## Point defects in crystals that contain oxygen: maximum atomic spin moment and gap between filled and empty levels

The table lists the maximum atomic spin moment and gap between filled and empty levels of 6 point defects in crystals that contain oxygen, calculated with TPSSh in VASP. Before the calculations, each structure was relaxed using r2SCAN.

```
crystal	crystal structure	defect	max. spin moment of an atom (μB)	gap between filled and empty levels (eV)
V2O5	Pmmn	Ge-doped, cell of 28 atoms	0.7	2.3
CaV2O6	C2/m	Sn-doped, cell of 27 atoms	0.7	1.9
MgMoO4	P2/c	6.25% P	0.8	1.1
ZrO2	P4_2/nmc	Na-doped, cell of 24 atoms	0.3	0.0
La2MgMnO6	R-3	Cu-doped, cell of 40 atoms	2.8	0.0
SrTiO3	I4/mcm	Lu-doped, cell of 40 atoms	0.1	0.0
```

Sorting the rows by gap between filled and empty levels leaves the maximum atomic spin moment without any recognisable pattern.